Crystals of three elements: formation energy, density of states near the Fermi level and volume per atom

For 13 crystals of three elements I computed the formation energy, density of states near the Fermi level and volume per atom using PBE as implemented in CP2K 2026.2. The values are collected below.

```
crystal    structure  formation energy (eV/atom)  DOS within 0.2 eV of the Fermi level (states/eV per atom)  volume per atom (Å³)
Zr5C2N3       I4/mmm                       -1.50                                                      0.272                 12.47
Ta2NbN3        P-62m                       -1.30                                                      0.126                 11.40
Ti4C3N          R-3m                       -1.15                                                      0.209                 10.00
HfMo2N3        P-3m1                       -0.72                                                      0.499                 10.72
Al2NiRu       P4/mmm                       -0.68                                                      0.357                 12.94
Al2CuRh       P4/mmm                       -0.64                                                      0.307                 13.53
TaRh6W        P4/mmm                       -0.41                                                      0.574                 14.63
Rh3Pb2Se2       R-3m                       -0.21                                                      0.481                 21.13
Ag3Au3Sn2        R3m                       -0.03                                                      0.219                 19.98
MnFePd          P3m1                        0.04                                                      0.750                 14.14
ScTaMo2         P2/m                        0.08                                                      0.951                 17.50
IrWGe2       Heusler                        0.25                                                      0.620                 14.99
Si3Sn2C         P3m1                        0.68                                                      0.233                 22.02
```

Crystals with a higher formation energy mostly have a larger volume per atom as well, though not without exceptions. An exception I find is IrWGe2, whose formation energy (0.25 eV/atom) is higher than that of Rh3Pb2Se2 (-0.21 eV/atom) while its volume per atom (14.99 Å³) is smaller than that of Rh3Pb2Se2 (21.13 Å³). Of all entries, Si3Sn2C comes out with the largest volume per atom (22.02 Å³), while Ti4C3N has the smallest (10.00 Å³). I get a mean volume per atom of 11.15 Å³ for the 4 crystals that contain nitrogen and 16.76 Å³ for the remaining ones.